# Defect formation energy, maximum gap near the Fermi level and maximum shift of a host atom across point defects in crystals that contain silicon

The table lists defect formation energy, maximum gap near the Fermi level and maximum shift of a host atom for 9 point defects in crystals that contain silicon. All values were calculated with PBE in VASP 6.6.1.

| crystal | crystal structure | defect | defect formation energy (eV) | max. gap near the Fermi level (eV) | max. shift of a host atom (Å) |
|---|---|---|---|---|---|
| SiC | P6_3mc | C vacancy (site 1 of 2), −1.5% biaxial strain in the (0001) plane, cell of 31 atoms | 3.577 | 0.72 | 0.020 |
| Si5Ge6Sn | Pm | Si-on-Ge antisite (site 6 of 6), cell of 24 atoms | -0.002 | 0.26 | 0.038 |
| MgZnSi2N4 | Pc | N vacancy (site 4 of 4), cell of 31 atoms | 5.051 | 1.68 | 0.130 |
| Si2GeN4 | P2_1/m | N vacancy (site 3 of 4), cell of 27 atoms | 4.317 | 1.44 | 0.225 |
| Si3N4 | P31c | N-on-Si antisite (site 2 of 2), cell of 28 atoms | 7.104 | 1.30 | 0.252 |
| Mg4SiGeO8 | P3m1 | Si-on-Mg antisite (site 1 of 2), cell of 28 atoms | 5.150 | 1.75 | 0.309 |
| Zr2SiGeO8 | I-4 | O vacancy (next to 1 Ge), cell of 23 atoms | 3.619 | 2.84 | 0.366 |
| Lu2Si2O7 | C2/m | O interstitial, cell of 34 atoms | 1.655 | 4.08 | 0.469 |
| Mg4SiSnO8 | F-43m | O interstitial, cell of 29 atoms | 1.587 | 2.54 | 0.716 |

Crystals with a larger maximum shift of a host atom tend to have a larger maximum gap near the Fermi level. One exception is the N-on-Si antisite in Si3N4. Its maximum shift of a host atom is larger than that of the N vacancy in MgZnSi2N4, 0.252 Å against 0.130 Å. Yet its maximum gap near the Fermi level is smaller, 1.30 eV against 1.68 eV.